Table of density of states near the Fermi level, mean nearest-neighbour distance and density for crystals that contain palladium

Listed below are 9 crystals that contain palladium together with their density of states near the Fermi level, mean nearest-neighbour distance and density. All values were calculated with optB88-vdW using SIESTA.

<table>
<tr><th>crystal</th><th>DOS within 0.2 eV of the Fermi level (states/eV per atom)</th><th>mean nearest-neighbour distance (Å)</th><th>density (g/cm³)</th></tr>
<tr><td>MgAgPdSn (F-43m)</td><td>0.27</td><td>2.886</td><td>8.015</td></tr>
<tr><td>NiPd3Si3Ge (Pm)</td><td>0.29</td><td>2.431</td><td>7.389</td></tr>
<tr><td>NiPdSi2 (Pmn2_1)</td><td>0.31</td><td>2.371</td><td>6.550</td></tr>
<tr><td>Li2GaPd (F-43m)</td><td>0.37</td><td>2.652</td><td>5.495</td></tr>
<tr><td>HgPdPb4 (I422)</td><td>0.41</td><td>3.079</td><td>11.574</td></tr>
<tr><td>SrPd2Ge2 (I4/mmm)</td><td>0.57</td><td>2.727</td><td>7.178</td></tr>
<tr><td>Ni2PdSn (Heusler)</td><td>0.63</td><td>2.654</td><td>9.883</td></tr>
<tr><td>HfPd (CsCl type)</td><td>0.95</td><td>2.871</td><td>12.980</td></tr>
<tr><td>AuPd2 (Cmcm)</td><td>1.24</td><td>2.829</td><td>13.940</td></tr>
</table>

When the crystals are compared by density, those with the higher values are mostly found to have a larger mean nearest-neighbour distance too. AuPd2 and MgAgPdSn go against this. Although the density of AuPd2 (13.940 g/cm³) is higher than that of MgAgPdSn (8.015 g/cm³), a smaller mean nearest-neighbour distance is obtained for AuPd2: 2.829 Å against 2.886 Å. Among the listed crystals, the mean nearest-neighbour distance is largest for HgPdPb4, at 3.079 Å, and smallest for NiPdSi2, at 2.371 Å.